## Computed density and elastic constant C13 of selected crystals of two elements

Listed below are 10 crystals of two elements together with their density and elastic constant C13. All values were obtained from MACE-MPA-0 calculations performed in MACE.

| crystal | density (g/cm³) | C13 (GPa) |
|---|---|---|
| Co2Au3 (R-3m) | 15.17 | 108 |
| Ta2Ag3 (I4/mmm) | 12.91 | 104 |
| MoPb2 (P6_422) | 12.52 | 70 |
| HfO2 (rutile) | 9.15 | 148 |
| Rh2O3 (R-3c) | 7.71 | 169 |
| NbTe4 (P4/mcc) | 6.80 | 19 |
| La2O3 (P-3m1) | 6.55 | 72 |
| SrGe2 (I4/mmm) | 4.38 | -2 |
| Ba3C (P6_3/mcm) | 3.84 | 1 |
| SiO2 (I-42d) | 2.11 | 14 |

As a tendency, the density is higher for crystals whose elastic constant C13 is higher. One case that departs from this is Rh2O3, whose elastic constant C13 of 169 GPa exceeds the 104 GPa of Ta2Ag3, while its density of 7.71 g/cm³ is lower than the 12.91 g/cm³ of Ta2Ag3. SiO2 and SrGe2 also do not follow the tendency. The elastic constant C13 of SiO2 is 14 GPa and that of SrGe2 is -2 GPa, so SiO2 has the higher elastic constant C13. Its density, however, is 2.11 g/cm³, which is lower than the 4.38 g/cm³ of SrGe2. Within the table, the density is highest for Co2Au3, at 15.17 g/cm³, and lowest for SiO2, at 2.11 g/cm³.